The table below lists the distance to the site's neighbours and change in volume per atom of 9 point defects in crystals that contain indium, all calculated with vdW-DF-C09 in SIESTA 5.4.2.

```
crystal     crystal structure                                              defect  mean distance to neighbours (Å)  change in volume (%)
InBr                     Cmcm                          Te-doped, cell of 24 atoms                           3.1158                  -1.8
InSb              zinc blende                          Al-doped, cell of 32 atoms                           2.7104                  -1.1
In3SbAs2                   Cm                                            8.33% Cd                           2.6884                  -0.6
In4Se3S                  P3m1                                            16.7% Br                           2.9438                  -0.1
InTe                   I4/mcm                          Sb-doped, cell of 32 atoms                           2.9966                  -0.1
In4As3P                 P-42m    8.33% S, +1.6% biaxial strain in the (001) plane                           2.6891                   0.2
InCuO2               P6_3/mmc  12.5% Sn, −3.6% biaxial strain in the (0001) plane                           2.1239                   0.6
Sc2GaIn2N5                R3m                                             6.67% C                           2.2787                   0.8
CaIn2                    Cmcm     25% Pb, +1% biaxial strain in the (10-10) plane                           3.3396                   5.5
```

Sorting the crystals by change in volume per atom reveals no consistent pattern in their distance to the site's neighbours. In this set, CaIn2 with 25% Pb stands at the top in change in volume per atom, with 5.5 %, and Te-doped InBr at the bottom, with -1.8 %.